Bulk modulus, effective electron mass and Poisson's ratio across crystals of two elements

The table below lists the bulk modulus, effective electron mass and Poisson's ratio of 9 crystals of two elements, calculated with rev-vdW-DF2 in CP2K 2026.2.

```
crystal     structure  bulk modulus (GPa)  electron mass (mₑ)  Poisson's ratio
Rb2Te    antifluorite                  13               0.281            0.302
HgCl           I4/mmm                  22               0.574            0.347
GeSe             Pnma                  29               0.252            0.254
WTe2         P6_3/mmc                  40               0.462            0.220
PbTe        rock salt                  40               0.121            0.243
SiGe      zinc blende                  73               0.269            0.196
AlP          wurtzite                  83               0.320            0.264
BP           wurtzite                 162               0.342            0.123
GaN       zinc blende                 173               0.133            0.256
```

We see no consistent pattern linking bulk modulus to effective electron mass among these crystals. HgCl has the largest effective electron mass in the set, at 0.574 mₑ, while the smallest effective electron mass belongs to PbTe, at 0.121 mₑ.